# Calculated band gaps for a set of crystals of space group R3m that contain sulfur

Here we give the band gaps for 12 crystals of space group R3m that contain sulfur. These are calculated values, obtained with LDA in VASP 6.6.1. The crystal structures used here had been relaxed beforehand with PBE. The mean atomic mass column needs no calculation, since it is fixed by the formula of each crystal.

\begin{tabular}{lrr}
\hline
crystal & band gap (eV) & mean atomic mass (u) \\
\hline
Zn2SeS & 1.1 & 60.4 \\
Hf4SeS7 & 0.4 & 84.8 \\
MgPbSeS & 1.6 & 85.6 \\
In2CS & 0.0 & 68.4 \\
ZnPbSeS & 1.0 & 95.9 \\
MgZn3CdS5 & 1.4 & 49.3 \\
Zr4SeS7 & 0.3 & 55.7 \\
CdPbSeS & 1.0 & 107.7 \\
Y4CdAs4S & 0.9 & 80.0 \\
SnPbTeS & 0.2 & 121.4 \\
V4SeS7 & 0.0 & 42.3 \\
SrSnS3 & 0.3 & 60.5 \\
\hline
\end{tabular}

Set against the band gap, the mean atomic mass of these crystals shows no evident trend. Mean band gap: 1.2 eV for the 3 crystals that contain zinc, 0.5 eV for all others.